Volume per atom, formation energy and density of crystals of space group Cm

The following table gives the volume per atom, formation energy and density of 9 crystals of space group Cm, as calculated with PBE in the unnamed code. The mean atomic mass given in the table was not a result of the calculations but followed directly from the chemical formula.

```
crystal      mean atomic mass (u)  volume per atom (Å³)  formation energy (eV/atom)  density (g/cm³)
In2SbP                         96                  31.1                      −0.147            5.101
GaIn3As4                       89                  28.1                      −0.241            5.275
Ga6SbAs3P2                     69                  23.7                      −0.316            4.830
Mg2ZnCdTe4                     92                  33.6                      −0.657            4.545
Ta3Se2S2                      109                  18.7                      −0.779            9.716
Sc2AlGaInN5                    37                  11.0                      −0.839            5.612
Ti2Nb3MoN6                     46                  10.3                      −1.100            7.431
Zr2HfTiN4                      58                  11.5                      −1.680            8.413
Ta3MoO8                        64                  13.4                      −2.363            7.936
```

The volume per atom and the mean atomic mass tended to rise together: where the volume per atom was larger, the mean atomic mass was usually higher as well. This did not hold for GaIn3As4 and Ta3Se2S2. The volume per atom of GaIn3As4, 28.1 Å³, exceeded that of Ta3Se2S2, 18.7 Å³, but the mean atomic mass of GaIn3As4 was lower, at 89 u against 109 u. The volume per atom ranged from 10.3 Å³ for Ti2Nb3MoN6 to 33.6 Å³ for Mg2ZnCdTe4. PBE is known to give somewhat larger volumes than measurement, leading to slightly underestimated densities.